## Calculated net spin moments per atom of crystals of space group Pmmm

Listed below are the net spin moments per atom of 13 crystals of space group Pmmm, as calculated with r2SCAN in the unnamed code. All structures were first relaxed with PBEsol, and these relaxed structures were used here. The column for mean atomic mass comes straight from the formula of each crystal, not from the calculations.

| crystal | mean atomic mass (u) | net moment per atom (μB) |
|---|---|---|
| MnFe2Co4Ni5 | 58 | 1.58 |
| Ba2SmCu3O7 | 56 | 0.33 |
| TaMnB4 | 47 | 0.00 |
| InFe3Rh4 | 87 | 1.66 |
| NbMnB4 | 32 | 0.00 |
| Fe2Co3Ni3 | 58 | 1.63 |
| MnNi2Pd | 70 | 0.00 |
| InFe3Cu4 | 67 | 1.03 |
| InFe3Co4 | 65 | 1.87 |
| NbVIr2O8 | 55 | 0.05 |
| Fe2Co3Ni2Pt | 75 | 1.62 |
| VMnB4 | 25 | 0.00 |
| InFe3Ir4 | 131 | 1.65 |

A single element is replaced by the next heavier one from the same group in this series, and the net spin moment per atom drops each time: InFe3Co4 1.87 μB, InFe3Rh4 1.66 μB, InFe3Ir4 1.65 μB. Across the table, a higher mean atomic mass is mostly found in crystals whose net spin moment per atom is larger. For MnFe2Co4Ni5 and MnNi2Pd the tendency is reversed: net spin moment per atom 1.58 μB against 0.00 μB, mean atomic mass 58 u against 70 u, so MnFe2Co4Ni5 has the larger net spin moment per atom but the lower mean atomic mass. Likewise, InFe3Co4 has a larger net spin moment per atom than Fe2Co3Ni2Pt (1.87 μB and 1.62 μB, respectively), while its mean atomic mass is lower than that of Fe2Co3Ni2Pt (65 u against 75 u). For the crystals that contain iron, 7 in number, the mean net spin moment per atom is 1.58 μB. The rest come to 0.06 μB.